This table covers 11 crystals that contain sulfur. The columns give volume per atom, bulk modulus and Young's modulus, calculated with MACE-MPA-0 using MACE 0.3.16.

<table>
<tr><th>crystal</th><th>structure</th><th>volume per atom (Å³)</th><th>bulk modulus (GPa)</th><th>Young's modulus (GPa)</th></tr>
<tr><td>Ta2S5</td><td>I4/mmm</td><td>34.56</td><td>62.14</td><td>46.19</td></tr>
<tr><td>SnPb4Te4S</td><td>C2/m</td><td>33.15</td><td>38.70</td><td>52.38</td></tr>
<tr><td>NaAgS</td><td>I4/mmm</td><td>28.21</td><td>25.10</td><td>17.72</td></tr>
<tr><td>Mg5Cd2Hg3TeSeS8</td><td>Pm</td><td>26.39</td><td>46.28</td><td>42.02</td></tr>
<tr><td>ZnHg4S5</td><td>R3m</td><td>25.70</td><td>50.52</td><td>44.04</td></tr>
<tr><td>LuS</td><td>rock salt</td><td>19.72</td><td>104.49</td><td>124.38</td></tr>
<tr><td>AlAg2BS4</td><td>I-4</td><td>19.03</td><td>72.42</td><td>61.40</td></tr>
<tr><td>Si2CSO</td><td>Cc</td><td>15.94</td><td>49.42</td><td>95.94</td></tr>
<tr><td>HfTiS2O2</td><td>Cmmm</td><td>15.74</td><td>107.41</td><td>130.20</td></tr>
<tr><td>EuTiSO2</td><td>P4/mmm</td><td>15.15</td><td>135.83</td><td>182.06</td></tr>
<tr><td>FeCo4CuS8</td><td>F-43m</td><td>14.64</td><td>131.36</td><td>150.76</td></tr>
</table>

Crystals with a higher Young's modulus mostly have a higher bulk modulus as well. SnPb4Te4S and ZnHg4S5 go against the tendency. The Young's modulus is higher for SnPb4Te4S, at 52.38 GPa against 44.04 GPa. Its bulk modulus is still lower, at 38.70 GPa against 50.52 GPa. The mean Young's modulus is 136.07 GPa among the 3 crystals that contain oxygen. It is 67.36 GPa among the others.